## Crystals that contain gallium and their calculated elastic constant C44 and volume per atom

Listed here are 20 crystals that contain gallium together with their elastic constant C44 and volume per atom, which were computed with AM05 using SIESTA 5.4.2. Unlike the other columns, the mean atomic mass is derived from the formula rather than calculated.

| crystal | structure | C44 (GPa) | mean atomic mass (u) | volume per atom (Å³) |
|---|---|---|---|---|
| GaBN2 | P-4m2 | 216.13 | 27.14 | 8.432 |
| GaBP2 | P-4m2 | 100.56 | 35.62 | 15.704 |
| ScGaN2 | R-3m | 89.93 | 35.67 | 10.371 |
| Sc2GaInO6 | R-3 | 51.78 | 37.04 | 12.299 |
| LiGa | Fd-3m | 53.58 | 38.33 | 14.806 |
| GaCuO2 | R-3m | 27.65 | 41.32 | 11.020 |
| YGaN2 | P-4m2 | 26.55 | 46.66 | 14.651 |
| GaP | zinc blende | 67.57 | 50.35 | 20.483 |
| GaAlAs2 | R3m | 36.99 | 61.64 | 23.285 |
| GaAlAs2 | P-4m2 | 53.39 | 61.64 | 23.169 |
| LiGa2Pd | Heusler | 70.76 | 63.20 | 14.193 |
| GaIn3P4 | P-43m | 46.97 | 67.26 | 24.441 |
| AlGaIn2As4 | P-42m | 42.82 | 78.25 | 25.971 |
| Rb2GaInSe4 | I-42m | 9.30 | 83.92 | 30.120 |
| GaAlSb2 | P-4m2 | 39.46 | 85.06 | 29.348 |
| LiGa2Pt | Heusler | 71.77 | 85.37 | 14.230 |
| Mg2GaAgTe4 | I-42m | 17.73 | 92.08 | 32.187 |
| GaSb | wurtzite | 25.53 | 95.74 | 29.241 |
| AlGaIn2Sb4 | P-42m | 30.44 | 101.67 | 32.297 |
| GaIn2Sb3 | P3m1 | 21.25 | 110.77 | 33.383 |

There is a general tendency for the volume per atom to be smaller in crystals whose elastic constant C44 is higher. GaP and GaCuO2 go against this: GaP has the higher elastic constant C44 of the two (67.57 GPa against 27.65 GPa), yet its volume per atom is larger (20.483 Å³ against 11.020 Å³). The comparison of GaIn3P4 with YGaN2 yields an exception too, because the elastic constant C44 of GaIn3P4 is higher (46.97 GPa against 26.55 GPa) and yet its volume per atom is larger, 24.441 Å³ as opposed to 14.651 Å³ for YGaN2.